Change in volume per atom and maximum gap near the Fermi level of point defects in crystals that contain tellurium

This table gives change in volume per atom and maximum gap near the Fermi level for 8 point defects in crystals that contain tellurium. The values are not measured. They were calculated with r2SCAN, using VASP 6.6.1.

| crystal | crystal structure | defect | change in volume (%) | max. gap near the Fermi level (eV) |
|---|---|---|---|---|
| MgHgTeSe | R3m | In-doped, cell of 28 atoms | 1.1 | 0.26 |
| ZnCdTeSe | Pmm2 | 25% In | 2.1 | 0.47 |
| VAg3Te4 | P-43m | As-doped, cell of 32 atoms | -1.2 | 0.51 |
| HgCdTe2 | R3m | Li-doped, cell of 28 atoms | -1.5 | 0.57 |
| AlAgTe2 | I-42d | 25% Hg | 3.1 | 0.86 |
| Zn4TeSe3 | P3m1 | 8.33% Cl | 1.4 | 0.89 |
| Mg3Te2Se | C2/m | 25% Cl | 1.5 | 1.09 |
| MgZnTe2 | P-4m2 | Cl-doped, cell of 32 atoms | 0.5 | 1.96 |

The largest maximum gap near the Fermi level in the table belongs to Cl-doped MgZnTe2 (1.96 eV), and the smallest to In-doped MgHgTeSe (0.26 eV). For these crystals, the maximum gap near the Fermi level and the change in volume per atom are not related in any obvious way.